We report calculated lattice parameter b and mean nearest-neighbour distance for 15 crystals of space group Pmmm that contain oxygen. Calculations used rigid-ion Morse in LAMMPS 22 Jul 2025.

```
crystal      b (Å)  mean nearest-neighbour distance (Å)
TiSnO4        6.59                                1.984
ZrTi3O8       6.54                                1.966
SiSn3O8       6.48                                1.936
Ti2GeSnO8     6.44                                1.931
ZrGe3O8       6.39                                1.904
SiGeSn2O8     6.37                                1.902
SnSiO4        6.34                                1.883
TiGe3O8       6.29                                1.899
TiSi2SnO8     6.24                                1.871
SiGeO4        6.14                                1.843
Si3GeO8       6.07                                1.825
Sr4ZrTi3O12   5.59                                2.121
SrCaTiSnO6    5.58                                2.119
CaMnO2        4.66                                2.269
Mg2ZnO3       4.22                                2.101
```

The data give no consistent trend linking lattice parameter b to mean nearest-neighbour distance.